Films with (001) faces that contain oxygen: computed mean nearest-neighbour distance and surface energy

For 10 films with (001) faces that contain oxygen we compute the mean nearest-neighbour distance and surface energy with MACE-MPA-0+D3(BJ) in MACE. The table gives the values.

| crystal | crystal structure | film | mean nearest-neighbour distance (Å) | surface energy (J/m²) |
|---|---|---|---|---|
| La2CdSnO6(001) | P2_1/c | 12.0 Å | 2.1484 | 1.096 |
| NaLuO2(001) | I4_1/amd | 7.5 Å | 2.2058 | 1.272 |
| ScAlO3(001) | C2/m | 12.8 Å | 1.9210 | 1.342 |
| LaScO3(001) | Pnma | 11.3 Å | 2.1239 | 1.482 |
| Ta2O5(001) | C2/c | 8.0 Å | 1.8524 | 1.578 |
| ZrSnO4(001) | I4_1/amd | 3.4 Å | 1.8421 | 1.599 |
| TaAlO4(001) | P2/c | 9.9 Å | 1.8765 | 1.629 |
| Al2O3(001) | C2/m | 16.4 Å | 1.7784 | 1.750 |
| SiO2(001) | P4_12_12 | 10.6 Å | 1.6029 | 2.091 |
| HfO2(001) | P4_2/mnm | 4.8 Å | 1.9987 | 2.541 |

- Sorting by surface energy, we find that the mean nearest-neighbour distance mostly falls as the surface energy rises.
- A case that does not fit is the comparison of HfO2(001) (surface energy 2.541 J/m², mean nearest-neighbour distance 1.9987 Å) with ZrSnO4(001) (surface energy 1.599 J/m², mean nearest-neighbour distance 1.8421 Å), where the higher surface energy is accompanied by a larger mean nearest-neighbour distance.
- HfO2(001) has the highest surface energy in the table (2.541 J/m²), and La2CdSnO6(001) has the lowest surface energy (1.096 J/m²).